The minimum direct gaps reported here for 6 crystals that contain titanium are calculated values. They were obtained with VASP, using HSE03. Prior to these calculations, all structures had been relaxed with r2SCAN. Mean atomic masses were obtained from the chemical formulas rather than from the calculations.

| crystal | structure | minimum direct gap (eV) | mean atomic mass (u) |
|---|---|---|---|
| HfTiPb2O6 | Fm-3m | 3.415 | 74 |
| HfTiPb2O6 | Amm2 | 3.618 | 74 |
| ZrTiSn2S8 | C2/m | 0.810 | 53 |
| KLaHfTiO6 | F-43m | 3.579 | 50 |
| BaTiO3 | P6_3/mmc | 2.846 | 47 |
| HfTiAl4O10 | Amm2 | 4.659 | 31 |

The minimum direct gap is largest for HfTiAl4O10 (4.659 eV) and smallest for ZrTiSn2S8 (0.810 eV). When the crystals are compared by minimum direct gap, no consistent trend in the mean atomic mass is observed.